For 9 crystals of three elements we calculated the maximum atomic spin moments with revPBE, using Quantum ESPRESSO 7.5, and the results are collected in the following table. The crystal structures had been relaxed with PBE before these calculations. The mean atomic mass simply follows from each formula and does not come from the calculations.

<table>
<tr><th>crystal</th><th>structure</th><th>max. spin moment of an atom (μB)</th><th>mean atomic mass (u)</th></tr>
<tr><td>MnNiCl4</td><td>Cmmm</td><td>4.200</td><td>42.6</td></tr>
<tr><td>MnNiF4</td><td>Cmmm</td><td>4.103</td><td>31.6</td></tr>
<tr><td>CrFe3O6</td><td>R3</td><td>3.500</td><td>31.6</td></tr>
<tr><td>LaFeO3</td><td>cubic perovskite</td><td>2.680</td><td>48.6</td></tr>
<tr><td>MnNiH4</td><td>Cmmm</td><td>2.600</td><td>19.6</td></tr>
<tr><td>ScFePd</td><td>Imma</td><td>2.493</td><td>69.1</td></tr>
<tr><td>FeCoB</td><td>Pbcm</td><td>2.087</td><td>41.9</td></tr>
<tr><td>AlFe2B2</td><td>Cmmm</td><td>1.331</td><td>32.1</td></tr>
<tr><td>MgV4O8</td><td>F-43m</td><td>1.065</td><td>27.4</td></tr>
</table>

In this table the mean atomic mass and the maximum atomic spin moment are not related in any clear way. The 3 crystals that contain nickel have a mean maximum atomic spin moment of 3.634 μB, the others one of 2.193 μB. A similar mean atomic mass does not mean a similar maximum atomic spin moment: MnNiCl4 has 42.6 u and FeCoB has 41.9 u, but their maximum atomic spin moments are 4.200 μB and 2.087 μB.